This table lists the density and volume per atom of 11 crystals that contain aluminium, calculated with PET-MAD-S 1.6 in UPET 0.3.1. Mean atomic masses are included for reference. They follow from the formula of each crystal.

| crystal | structure | density (g/cm³) | volume per atom (Å³) | mean atomic mass (u) |
|---|---|---|---|---|
| Al5AsP4 | Imm2 | 2.641 | 20.98 | 33.4 |
| Al11Ga | Amm2 | 3.160 | 16.05 | 30.5 |
| Al3In2AsP4 | R3m | 3.675 | 23.02 | 50.9 |
| Y2AlSi2 | Immm | 4.271 | 20.29 | 52.2 |
| YSc4AlN6 | P2/m | 4.597 | 11.43 | 31.6 |
| AlGa5P2N4 | P3m1 | 4.937 | 13.83 | 41.1 |
| AlGaIn2As4 | P-4m2 | 5.088 | 25.54 | 78.3 |
| Al2In4As5N | Cm | 5.230 | 23.86 | 75.2 |
| Sc2AlBiO6 | R3 | 6.069 | 11.54 | 42.2 |
| ScAl2Ru3 | P-3m1 | 7.763 | 14.34 | 67.0 |
| AlAg5 | P2/m | 9.229 | 16.98 | 94.4 |

In general, a higher density is accompanied by a higher mean atomic mass, with some exceptions. One case that departs from this is YSc4AlN6, whose density of 4.597 g/cm³ exceeds the 3.675 g/cm³ of Al3In2AsP4, while its mean atomic mass of 31.6 u is lower than the 50.9 u of Al3In2AsP4. That Al3In2AsP4 is less dense than YSc4AlN6 while having heavier atoms is explained by the space they occupy. Each atom of Al3In2AsP4 takes up 23.02 Å³, against 11.43 Å³ in YSc4AlN6. A second departure from the tendency appears in the comparison of AlGa5P2N4 with Y2AlSi2. Here AlGa5P2N4 has the higher density (4.937 g/cm³ versus 4.271 g/cm³), whereas its mean atomic mass, 41.1 u, is lower than the 52.2 u computed for Y2AlSi2. Although its atoms are heavier, Y2AlSi2 is the less dense of the two, because they take up more room: 20.29 Å³ per atom against 13.83 Å³ for AlGa5P2N4. Of the crystals listed, AlAg5 has the highest density (9.229 g/cm³) and Al5AsP4 the lowest (2.641 g/cm³).